# Results for crystals that contain barium: density and mean nearest-neighbour distance

Below are calculated values for 14 crystals that contain barium. The table gives the density and mean nearest-neighbour distance, computed with PET-OMAD-S in UPET. The mean atomic mass comes from the formula, not from the calculations.

| crystal | density (g/cm³) | mean atomic mass (u) | mean nearest-neighbour distance (Å) |
|---|---|---|---|
| BaMgC2O6 (R-3c) | 3.84 | 28.17 | 1.5131 |
| BaBPF10 (P-62m) | 3.17 | 28.39 | 1.6176 |
| BaSr2TiWO8 (R3m) | 5.53 | 51.71 | 1.9508 |
| Ba3Nb2O8 (R-3m) | 5.43 | 55.83 | 2.0253 |
| Ba2Si3Ge (Imm2) | 4.72 | 71.92 | 2.6765 |
| BaPd2SbP (Cmm2) | 7.45 | 100.58 | 2.6826 |
| BaAl2Si2 (I4/mmm) | 3.85 | 49.49 | 2.7189 |
| BaGa4 (I4/mmm) | 6.34 | 83.24 | 2.7775 |
| BaSn2AsP (P4mm) | 4.80 | 96.13 | 2.7954 |
| BaClF (half-Heusler) | 4.01 | 63.93 | 2.9543 |
| BaMgS2 (P4/mmm) | 3.58 | 56.44 | 2.9607 |
| Ba3SrCl8 (Pm-3m) | 3.54 | 65.27 | 3.0556 |
| BaS (NiAs type) | 4.39 | 84.70 | 3.1788 |
| BaPbTe2 (P4/mmm) | 6.55 | 149.93 | 3.3589 |

Crystals with a higher mean atomic mass mostly have a larger mean nearest-neighbour distance as well. Compare BaPd2SbP with BaMgS2. The mean atomic mass is 100.58 u for BaPd2SbP and 56.44 u for BaMgS2. The mean nearest-neighbour distance is 2.6826 Å for BaPd2SbP and 2.9607 Å for BaMgS2, so it is smaller for the crystal with the higher mean atomic mass. BaSn2AsP and Ba3SrCl8 also break the trend. BaSn2AsP has the higher mean atomic mass (96.13 u against 65.27 u), but its mean nearest-neighbour distance is smaller (2.7954 Å against 3.0556 Å). A similar mean atomic mass does not mean a similar mean nearest-neighbour distance. Ba3Nb2O8 has 55.83 u and BaMgS2 has 56.44 u, but their mean nearest-neighbour distances are 2.0253 Å and 2.9607 Å. Of all crystals in the table, BaPbTe2 has the largest mean nearest-neighbour distance and BaMgC2O6 the smallest.